### Table of calculated elastic constant C44, volume per atom and bulk modulus: crystals of two elements

Using SevenNet with SevenNet-0+D3(BJ), we calculated the elastic constant C44, volume per atom and bulk modulus of 10 crystals of two elements. The table summarizes the values.

| crystal | structure | C44 (GPa) | volume per atom (Å³) | bulk modulus (GPa) |
|---|---|---|---|---|
| Sb2S3 | R-3m | 17.3 | 23.62 | 45 |
| KCl | rock salt | 7.5 | 30.78 | 21 |
| Sn3N4 | I-43d | 62.5 | 15.09 | 78 |
| Sb2Te3 | R-3m | 14.1 | 31.35 | 43 |
| InSe | R3m | 2.9 | 29.77 | 24 |
| ZrSe2 | CdI2 type | 10.3 | 24.24 | 34 |
| MgBr2 | CdI2 type | 3.7 | 26.84 | 17 |
| Sb2Se3 | R-3m | 16.3 | 26.33 | 44 |
| CdBr2 | R-3m | 4.8 | 29.23 | 19 |
| InSe | P6_3/mmc | 3.1 | 29.82 | 33 |

Of the crystals in the table, Sn3N4 has the highest elastic constant C44, at 62.5 GPa, and InSe (R3m) has the lowest, at 2.9 GPa. The bulk modulus and the elastic constant C44 mostly move in the same direction. A crystal with a higher bulk modulus usually also has a higher elastic constant C44. Comparing InSe (R3m) with MgBr2 shows an exception. The bulk modulus of InSe (R3m) is higher (24 GPa against 17 GPa), while its elastic constant C44 is lower (2.9 GPa against 3.7 GPa). For Sb2S3 17.3 GPa, Sb2Se3 16.3 GPa, Sb2Te3 14.1 GPa, where a single element moves down its group, the elastic constant C44 goes down at each step.